# Crystals of three elements: formation energy and density

Calculations with vdW-DF2, run in SIESTA, provide the formation energy and density of the 16 crystals of three elements in the table below.

```
crystal	formation energy (eV/atom)	density (g/cm³)
ScAlO3 (R3m)	-3.6764	3.59
ScGaO3 (P6_3/mmc)	-2.8872	4.50
Hf2In2O7 (C2/m)	-2.7326	6.43
AlInO3 (R3m)	-2.5270	5.29
In2Si2O7 (C2/m)	-2.2814	4.61
Mg3Zn5O8 (Cm)	-2.2312	4.05
Mg3Zn5O8 (Amm2)	-2.2309	4.06
Zn2P2O7 (C2/m)	-2.0833	3.98
Zn2As2O7 (C2/m)	-1.3588	4.52
GaAlN2 (P3m1)	-1.1738	4.35
K5NaSe3 (P-62m)	-1.1734	2.28
K5NaTe3 (P-62m)	-1.0319	2.53
HfTaC2 (R-3m)	-0.8706	12.78
Li4PH (I4_1/a)	-0.7001	1.13
CaLiY6 (P-6m2)	0.1404	3.66
GaSbN2 (P3m1)	0.1665	5.05
```

We find no clear pattern between the formation energy and the density in these crystals. The lowest density belongs to Li4PH (1.13 g/cm³), the highest density to HfTaC2 (12.78 g/cm³).